The table gives the minimum direct gap, electron affinity and ionisation energy of 6 films with (100) faces, all of which I computed at the r2SCAN level using VASP. All structures were relaxed with PBEsol prior to the calculations reported here.

| crystal | crystal structure | film | minimum direct gap (eV) | electron affinity (eV) | ionisation energy (eV) |
|---|---|---|---|---|---|
| TiO2(100) | P4_2/mnm | 9.2 Å | 2.8 | 5.31 | 8.082 |
| GeSnO4(100) | P-42_1m | 6.9 Å | 2.3 | 6.13 | 8.419 |
| SnO2(100) | P4_2/mnm | 7.2 Å | 2.2 | 6.30 | 8.341 |
| YAgTe2(100) | P-42_1m | 13.8 Å | 1.1 | 4.46 | 5.588 |
| LiBiTeSe(100) | Pmn2_1 | 6.7 Å | 0.9 | 4.33 | 5.038 |
| InAgSe2(100) | P4/nmm | 7.9 Å | 0.4 | 4.66 | 4.839 |

At the upper end of the electron affinity values lies SnO2(100) with 6.30 eV. At the lower end lies LiBiTeSe(100) with 4.33 eV. Crystals with a larger electron affinity tend to have a higher ionisation energy as well.

Compare SnO2(100) and GeSnO4(100). The electron affinity of SnO2(100) is larger (6.30 eV against 6.13 eV), but its ionisation energy is lower (8.341 eV against 8.419 eV), contrary to the tendency. The 3 crystals that contain oxygen have a mean electron affinity of 5.91 eV, against 4.48 eV for the rest.